Calculations with SevenNet-l3i5+D3(BJ) in SevenNet 0.13.0 were carried out for 9 point defects in crystals that contain gallium, and the resulting distance to the site's neighbours and change in volume per atom are tabulated below.

```
crystal     crystal structure                      defect  mean distance to neighbours (Å)  change in volume (%)
GaAlN2                     Cm  Ge-doped, cell of 36 atoms                             1.90                -0.079
AlGaO3                    R32                     16.7% N                             2.00                 1.536
Al2GaF9                  Cmmm  Cl-doped, cell of 24 atoms                             2.16                 3.781
Ga3InAs2P2                R3m   N-doped, cell of 32 atoms                             2.16                -3.496
Ga5InN6                    R3   S-doped, cell of 24 atoms                             2.31                 4.685
Ga3P2N                   P3m1   O-doped, cell of 24 atoms                             2.31                 2.552
GaIn3N4                    Pm                      25% Si                             2.48                14.335
GaAgTe2                 I-42d                      25% As                             2.49                -6.883
Ga2TeSe                P6_3mc  Sb-doped, cell of 32 atoms                             2.60                 0.493
```

The largest distance to the site's neighbours in the table is found for Sb-doped Ga2TeSe, at 2.60 Å, and the smallest distance to the site's neighbours for Ge-doped GaAlN2, at 1.90 Å. No clear relation between the distance to the site's neighbours and the change in volume per atom can be seen in this table. If the crystals that contain aluminium are taken separately, 3 in number, their mean distance to the site's neighbours is found to be 2.02 Å, compared with 2.39 Å for the remainder.